Computed degree of spin polarisation near the Fermi level and density for a set of crystals of space group P4/mmm that contain oxygen

Values of degree of spin polarisation near the Fermi level and density are given for 12 crystals of space group P4/mmm that contain oxygen. They were obtained from PBEsol calculations run in VASP. Whether each of these crystals can actually be made is not determined by such calculations, and some are known only on paper.

| crystal | degree of spin polarisation (%) | density (g/cm³) |
|---|---|---|
| Na5NiSO2 | 100.0 | 2.4 |
| Nd2Ti2SeO5 | 92.2 | 6.5 |
| BaCaCr2O6 | 83.8 | 5.7 |
| Sr2CrAgO4 | 76.8 | 5.9 |
| La2CoSiO6 | 71.8 | 7.1 |
| Ca2FeCuO4 | 54.2 | 4.7 |
| La2TiMnO6 | 41.3 | 6.8 |
| Ca2TaRuO6 | 30.2 | 6.2 |
| La2NiBiO6 | 8.2 | 7.8 |
| Ni2SeO | 5.9 | 7.3 |
| La2NiRuO6 | 4.5 | 7.7 |
| Fe2SnPbO6 | 4.5 | 8.1 |

- The density is highest for Fe2SnPbO6 and lowest for Na5NiSO2, at 8.1 g/cm³ and 2.4 g/cm³ respectively.
- Crystals with a higher density tend to have a lower degree of spin polarisation near the Fermi level.
- An exception is Nd2Ti2SeO5: its density is higher than that of Ca2FeCuO4 (6.5 g/cm³ against 4.7 g/cm³), yet its degree of spin polarisation near the Fermi level is higher (92.2 % against 54.2 %).
- The tendency also fails for La2CoSiO6 relative to Ca2TaRuO6. With a higher density (7.1 g/cm³ against 6.2 g/cm³), La2CoSiO6 has a degree of spin polarisation near the Fermi level of 71.8 %, which is higher than the 30.2 % of Ca2TaRuO6.
- Mean density: 7.3 g/cm³ for the 4 crystals that contain lanthanum, 5.8 g/cm³ for the rest.